Results for films with (0001) faces, mean nearest-neighbour distance, electron affinity and band gap

Calculated here with PBEsol in GPAW: mean nearest-neighbour distance, electron affinity and band gap of 7 films with (0001) faces, one row per crystal.

\begin{tabular}{lrrrrr}
\hline
crystal & crystal structure & film & mean nearest-neighbour distance (Å) & electron affinity (eV) & band gap (eV) \\
\hline
MgGeO3(0001) & R-3 & 18.3 Å & 1.9066 & 2.02 & 3.82 \\
TiZnO3(0001) & R-3 & 4.6 Å & 1.8799 & 3.29 & 2.77 \\
Bi(0001) & R-3m & 3.9 Å & 3.0738 & 4.22 & 0.49 \\
Na3P(0001) & P6\_3/mmc & 4.4 Å & 2.8748 & 2.12 & 0.49 \\
Si4Br(0001) & – & 13 Å, H-capped, Br at the surface & 2.3011 & 4.62 & 0.47 \\
Si4F(0001) & – & 13 Å, H-capped, F at the surface & 2.0579 & 5.91 & 0.46 \\
Sn3N4(0001) & P6\_3/m & 6.9 Å & 2.0574 & 5.07 & 0.21 \\
\hline
\end{tabular}

Looking down the band gap column, the values run from 0.21 eV for Sn3N4(0001) to 3.82 eV for MgGeO3(0001). As a rule, though with exceptions, the band gap is smaller in crystals whose electron affinity is larger. Compared with Na3P(0001), TiZnO3(0001) has a larger electron affinity, 3.29 eV against 2.12 eV, and nevertheless a larger band gap, 2.77 eV against 0.49 eV.